### Calculated minimum direct gaps of crystals that contain tellurium

The table below lists the minimum direct gaps of 6 crystals that contain tellurium, as I calculated them with rVV10 in VASP. All calculations start from structures that I relaxed earlier with rev-vdW-DF2. No calculation was needed for the mean atomic mass, since the formula fixes it.

```
crystal	minimum direct gap (eV)	mean atomic mass (u)
Ge2Sb2Te5 (P-3m1)	0.28	114
GeSb2Te2Se2 (R3m)	0.32	104
GeBi2Te4 (R-3m)	0.49	143
Sc2Ge2Te5 (P-3m1)	0.79	97
W2Mo2Te7Se (P3m1)	0.79	128
MoTe2 (P6_3/mmc)	1.01	117
```

In these data the mean atomic mass shows no clear dependence on the minimum direct gap. No crystal here has a minimum direct gap above that of MoTe2 (1.01 eV) or below that of Ge2Sb2Te5 (0.28 eV).